# Calculated mean nearest-neighbour distance and density for crystals of space group Cmc2_1

This entry covers 10 crystals of space group Cmc2_1. Their mean nearest-neighbour distance and density come from MACE-MPA-0 calculations run in MACE. The column for the mean atomic mass is taken from the formula rather than from the calculations.

```
crystal    mean atomic mass (u)  mean nearest-neighbour distance (Å)  density (g/cm³)
BaCa2As2                  73.47                               3.0250              3.9
Sr2YInSe5                 85.98                               2.8022              5.0
BaCa2Sb2                  92.20                               3.2212              4.2
Mg3TeSe2                  59.74                               2.6359              3.4
BaCa2P2                   55.89                               2.9438              3.2
WMo2N3                    69.63                               2.1658             11.6
TiO2                      26.62                               1.8231              1.8
BaCa2Bi2                 127.09                               3.2799              5.5
Ta2NbN5                   65.61                               2.0070              8.4
La2Ti2O7                  44.14                               1.9810              5.6
```

The mean nearest-neighbour distance ranges from 1.8231 Å for TiO2 up to 3.2799 Å for BaCa2Bi2. In general, where the mean atomic mass is higher, the mean nearest-neighbour distance is larger too, with some exceptions. WMo2N3 and BaCa2P2 go against this: WMo2N3 has a mean atomic mass of 69.63 u and BaCa2P2 one of 55.89 u, but the mean nearest-neighbour distance is 2.1658 Å for WMo2N3 and 2.9438 Å for BaCa2P2, so that of WMo2N3 is smaller. In the series BaCa2P2 2.9438 Å, BaCa2As2 3.0250 Å, BaCa2Sb2 3.2212 Å, BaCa2Bi2 3.2799 Å, only one element changes, moving down its group, and the mean nearest-neighbour distance goes up at every step.